## Crystals of two elements, density and band gap

Calculated with PBE+U in SIESTA, the density and band gap of 11 crystals of two elements are listed here.

| crystal | density (g/cm³) | band gap (eV) |
|---|---|---|
| TiO2 (P3_221) | 2.1 | 3.5 |
| SiO2 (P3_121) | 2.6 | 5.7 |
| MgO (rock salt) | 3.4 | 4.2 |
| TiO2 (Pbcn) | 4.1 | 2.7 |
| GeO2 (P3_121) | 4.2 | 2.9 |
| Nb2O5 (C2/m) | 4.4 | 2.1 |
| ZnF2 (rutile) | 4.8 | 3.9 |
| SnO2 (P3_121) | 4.9 | 1.6 |
| ZnO (rock salt) | 6.7 | 0.9 |
| Ag2O (Pn-3m) | 6.8 | 0.0 |
| CdO (rock salt) | 7.8 | 0.0 |

The highest density is that of CdO, at 7.8 g/cm³, and the lowest is that of TiO2 (P3_221), at 2.1 g/cm³. A larger band gap tends to go with a lower density, with some exceptions. ZnF2 and TiO2 (Pbcn) go against this tendency. The band gap of ZnF2 is 3.9 eV and that of TiO2 (Pbcn) is 2.7 eV, but the density of ZnF2, 4.8 g/cm³, is higher than that of TiO2 (Pbcn), 4.1 g/cm³. For SiO2 2.6 g/cm³, GeO2 4.2 g/cm³, SnO2 4.9 g/cm³, which differ only in one element from the same group, the density rises steadily.